## Worked example: longitudinal speed of sound, lattice parameter a and Poisson's ratio of crystals of the Cu3Au type

In the table that follows, each of 13 crystals of the Cu3Au type is listed with its longitudinal speed of sound, lattice parameter a and Poisson's ratio, as calculated in VASP with PBEsol.

```
crystal	longitudinal speed of sound (km/s)	a (Å)	Poisson's ratio
HfAl3	5.61	4.056	0.2420
NbZn3	5.50	3.878	0.2571
Sc3In	4.95	4.462	0.2709
Fe3Cu	5.68	3.516	0.2908
HfCo3	5.13	3.665	0.3186
AgRh3	5.48	3.847	0.3199
Pd3Ir	5.06	3.857	0.3273
Cd3Pd	3.79	4.170	0.3646
Ag3Pd	4.14	4.003	0.3675
AuPd3	4.35	3.925	0.3776
Zn3Au	3.68	3.882	0.4020
MgIn3	3.02	4.568	0.4027
AgPb3	2.49	4.735	0.4028
```

The lattice parameter a ranges from 3.516 Å for Fe3Cu up to 4.735 Å for AgPb3. The lattice parameter a and the longitudinal speed of sound tend to move in opposite directions: where the lattice parameter a is larger, the longitudinal speed of sound is usually lower.

One exception is HfAl3 compared with Pd3Ir. Its lattice parameter a of 4.056 Å exceeds the 3.857 Å of Pd3Ir, while its longitudinal speed of sound of 5.61 km/s is higher than the 5.06 km/s of Pd3Ir. A second exception appears when Sc3In is compared with Zn3Au. Sc3In has the larger lattice parameter a (4.462 Å against 3.882 Å), yet its longitudinal speed of sound of 4.95 km/s is higher than the 3.68 km/s found for Zn3Au. Although the lattice parameter a of NbZn3 (3.878 Å) is close to that of Zn3Au (3.882 Å), the two crystals differ clearly in longitudinal speed of sound, with 5.50 km/s and 3.68 km/s.